UPET was used with PET-OMat-S to calculate surface energy and mean nearest-neighbour distance. The calculations cover 17 films that contain silicon. The table below gives the results.

| crystal | crystal structure | film | surface energy (J/m²) | mean nearest-neighbour distance (Å) |
|---|---|---|---|---|
| Co5Si3Ge2(100) | C2/m | 6.0 Å | 0.54 | 2.3305 |
| SiSn2Pb(11-20) | R3m | 6.7 Å | 0.51 | 2.7455 |
| Ti2CoNiSi2(100) | Pmn2_1 | 5.5 Å | 2.39 | 2.3783 |
| TaSiAs(100) | P4/nmm | 5.2 Å | 1.91 | 2.5889 |
| NiPtSi2(110) | P4mm | 4.6 Å | 0.69 | 2.3504 |
| HfTiSi2Ge2(110) | F222 | 6.4 Å | 1.41 | 2.5210 |
| NiSi2(111) | fluorite | 9.4 Å | 1.12 | 2.3293 |
| Pt2SiGe(100) | Pmn2_1 | 7.3 Å | 1.18 | 2.4196 |
| MoSi2(0001) | P6_222 | 6.6 Å | 1.80 | 2.5416 |
| NiMoSi(110) | half-Heusler | 9.9 Å | 1.62 | 2.3734 |
| Hf2TaSi2(100) | P4/mbm | 6.8 Å | 2.51 | 2.5824 |
| LaSi2(100) | I4_1/amd | 4.3 Å | 0.94 | 2.5673 |
| WSi2(110) | I4/mmm | 9.1 Å | 2.05 | 2.5399 |
| CoNiSi2(010) | Pmc2_1 | 11.5 Å | 2.89 | 2.2602 |
| HfTa2Si4Ge2(001) | C222 | 13.4 Å | 2.05 | 2.6157 |
| PdPtSi4(11-20) | R-3m | 4.4 Å | 0.88 | 2.4772 |
| ZrTiSi4(010) | P-1 | 10.0 Å | 1.47 | 2.4813 |

In this table, the mean nearest-neighbour distance and the surface energy show no clear relation. For CoNiSi2(010), the surface energy is 2.89 J/m². No other crystal in the table reaches this value. At the other end, SiSn2Pb(11-20) has the lowest surface energy, 0.51 J/m².

The 3 crystals that contain tantalum have a mean surface energy of 2.16 J/m². The other crystals have a mean surface energy of 1.39 J/m². For Hf2TaSi2(100) the mean nearest-neighbour distance is 2.5824 Å, and for LaSi2(100) it is 2.5673 Å. These are close. The surface energy is 2.51 J/m² and 0.94 J/m², which is a clear difference.